**Results for crystals that contain oxygen: density of states near the Fermi level and degree of spin polarisation near the Fermi level**

For 6 crystals that contain oxygen I computed the density of states near the Fermi level and degree of spin polarisation near the Fermi level with rev-vdW-DF2 in VASP. The table gives the results. All structures come from an earlier relaxation with r2SCAN.

```
crystal    structure  DOS within 0.2 eV of the Fermi level (states/eV per atom)  degree of spin polarisation (%)
VCrO3            R3c                                                        0.7                            91.34
Ba2TaRuO6      Fm-3m                                                        0.4                            76.77
Sr2VO4        I4/mmm                                                        0.3                            84.00
VMnO3            R3c                                                        0.8                            13.75
VO2           rutile                                                        0.5                            89.64
Ba2TaRuO6     P4/mmm                                                        0.4                            19.79
```

The highest density of states near the Fermi level I found is that of VMnO3 (0.8 states/eV per atom). The lowest density of states near the Fermi level is that of Sr2VO4 (0.3 states/eV per atom). In this table I see no clear relation between the density of states near the Fermi level and the degree of spin polarisation near the Fermi level.